Comparing mean nearest-neighbour distance and minimum direct gap in crystals that contain hafnium

The table below lists the mean nearest-neighbour distance and minimum direct gap of 19 crystals that contain hafnium. All values were calculated with rev-vdW-DF2 in CP2K.

```
crystal  structure  mean nearest-neighbour distance (Å)  minimum direct gap (eV)
HfSiO4       F-43m                                 1.68                    4.400
HfSiO4        Cmmm                                 1.85                    2.017
HfO2          Pbcn                                 2.03                    4.813
HfO2        Pca2_1                                 2.05                    4.598
HfO2      P4_2/nmc                                 2.05                    4.818
ZrHfO4       I-4m2                                 2.07                    4.261
ZrHfO4       P-4m2                                 2.07                    4.342
ZrHfO4      P2_1/c                                 2.08                    3.595
ZrHfO4        Cmmm                                 2.08                    3.502
Hf3PbO8       Immm                                 2.08                    1.092
HfF4          P2/c                                 2.10                    6.474
Ba2HfO4     I4/mmm                                 2.25                    3.585
SrHfN2        R-3m                                 2.35                    0.811
ZrHfCl8         P2                                 2.39                    3.493
HfS2      P4_2/nmc                                 2.51                    0.810
ZrHf3S8       C2/m                                 2.54                    0.878
HfS2        P6_3mc                                 2.54                    1.919
HfSn3S8      P-3m1                                 2.59                    0.341
ZrHfSe4       C2/m                                 2.69                    0.322
```

The crystal with the largest mean nearest-neighbour distance is ZrHfSe4 (2.69 Å), and the one with the smallest mean nearest-neighbour distance is HfSiO4 (F-43m) (1.68 Å). There is a tendency in the table: where the minimum direct gap is larger, the mean nearest-neighbour distance is usually smaller. It is a tendency, not a strict law, so some crystals may not follow it. HfF4 does not follow this pattern. Its minimum direct gap of 6.474 eV is larger than the 2.017 eV of HfSiO4 (Cmmm), yet its mean nearest-neighbour distance, 2.10 Å, is larger than that of HfSiO4 (Cmmm) (1.85 Å).